Using SevenNet 0.13.0 and SevenNet-l3i5, we calculated the substitution energy and distance to the site's neighbours of 11 nickel-doped crystals, and the table that follows lists them for each crystal.

\begin{tabular}{lrrrr}
\hline
crystal & crystal structure & defect & substitution energy (eV) & mean distance to neighbours (Å) \\
\hline
AgAuSb & P4/nmm & Ni-doped, cell of 24 atoms & -0.1 & 2.77 \\
CoSi & P2\_13 & Ni-doped, cell of 32 atoms & 0.3 & 2.55 \\
AlCuPt2 & P4/mmm & Ni-doped, cell of 32 atoms & 0.4 & 2.72 \\
CuAu2 & P-3m1 & Ni-doped, cell of 27 atoms & 0.4 & 2.76 \\
IrMo3 & Pm-3n & Ni-doped, cell of 32 atoms & 0.5 & 2.75 \\
HfPtSi & Pnma & Ni-doped, cell of 24 atoms & 0.7 & 2.40 \\
PtSn2 & fluorite & Ni-doped, cell of 24 atoms & 0.8 & 2.76 \\
CdTe & zinc blende & Ni-doped, cell of 32 atoms & 1.3 & 2.51 \\
GaCuHg2Se4 & I-4 & Ni-doped, cell of 40 atoms & 1.7 & 2.32 \\
Li3Au & Fm-3m & Ni-doped, cell of 32 atoms & 1.8 & 2.64 \\
GaN & wurtzite & Ni-doped, cell of 36 atoms & 3.4 & 1.99 \\
\hline
\end{tabular}

There is a general tendency in the table for the substitution energy to decrease as the distance to the site's neighbours increases. You can see an exception in Ni-doped PtSn2 and Ni-doped CoSi: Ni-doped PtSn2 has the larger distance to the site's neighbours of the two, 2.76 Å compared with 2.55 Å, and still its substitution energy (0.8 eV) is higher than that of Ni-doped CoSi (0.3 eV). As for the distance to the site's neighbours, the two ends of the range are marked by Ni-doped AgAuSb with 2.77 Å and by Ni-doped GaN with 1.99 Å. All defects here are neutral, and their energies refer to atoms exchanged with the pure elements.